The table lists the bulk modulus, lattice parameter a and density of 7 crystals of space group Pm-3m that contain carbon, calculated with r2SCAN in VASP.

```json
[
  {"crystal": "Ta4C3N", "bulk modulus (GPa)": 344, "a (Å)": 4.452, "density (g/cm³)": 14.57},
  {"crystal": "Zr3VC4", "bulk modulus (GPa)": 238, "a (Å)": 4.598, "density (g/cm³)": 6.37},
  {"crystal": "TaNb3C4", "bulk modulus (GPa)": 320, "a (Å)": 4.477, "density (g/cm³)": 9.39},
  {"crystal": "Ta3NbC4", "bulk modulus (GPa)": 334, "a (Å)": 4.471, "density (g/cm³)": 12.71},
  {"crystal": "Sc3TlC", "bulk modulus (GPa)": 104, "a (Å)": 4.544, "density (g/cm³)": 6.22},
  {"crystal": "Zr4CN3", "bulk modulus (GPa)": 257, "a (Å)": 4.618, "density (g/cm³)": 7.06},
  {"crystal": "Sc3PbC", "bulk modulus (GPa)": 103, "a (Å)": 4.554, "density (g/cm³)": 6.23}
]
```

In general, a larger lattice parameter a goes with a lower bulk modulus in this table. One exception is Zr4CN3 compared with Sc3TlC. Its lattice parameter a of 4.618 Å exceeds the 4.544 Å of Sc3TlC, while its bulk modulus of 257 GPa is higher than the 104 GPa of Sc3TlC. At 4.618 Å, the lattice parameter a of Zr4CN3 is the largest in the set. The lattice parameter a of Ta4C3N, 4.452 Å, is the smallest. A mean lattice parameter a of 4.467 Å is found for the 3 crystals that contain tantalum. The other crystals average 4.579 Å.